Calculated lattice parameter c and mean nearest-neighbour distance for crystals with the rutile structure

The table below lists the lattice parameter c and mean nearest-neighbour distance of 16 crystals with the rutile structure, which I calculated with r2SCAN in the unnamed plane-wave code.

| crystal | c (Å) | mean nearest-neighbour distance (Å) |
|---|---|---|
| Si2N | 2.93 | 1.620 |
| VO2 | 2.83 | 1.910 |
| RuO2 | 3.11 | 1.934 |
| IrO2 | 3.16 | 1.958 |
| WO2 | 2.67 | 1.964 |
| NiF2 | 3.06 | 1.991 |
| TaO2 | 2.86 | 2.002 |
| NbO2 | 2.89 | 2.007 |
| ZrO2 | 3.26 | 2.105 |
| CeO2 | 3.62 | 2.255 |
| RuS2 | 3.65 | 2.321 |
| ThO2 | 3.75 | 2.324 |
| IrS2 | 3.69 | 2.328 |
| TiS2 | 3.42 | 2.369 |
| GeSe2 | 3.73 | 2.512 |
| MgBr2 | 3.94 | 2.650 |

Crystals with a larger lattice parameter c mostly had a larger mean nearest-neighbour distance as well. Si2N and WO2 did not fit this. The lattice parameter c of Si2N was larger (2.93 Å against 2.67 Å), but its mean nearest-neighbour distance was smaller, 1.620 Å against 1.964 Å. Of all the crystals in the table, MgBr2 came out with the largest mean nearest-neighbour distance, 2.650 Å, while Si2N came out with the smallest mean nearest-neighbour distance, 1.620 Å. With only one element replaced by the next one down its group, the mean nearest-neighbour distance showed no steady trend (VO2 1.910 Å, NbO2 2.007 Å, TaO2 2.002 Å).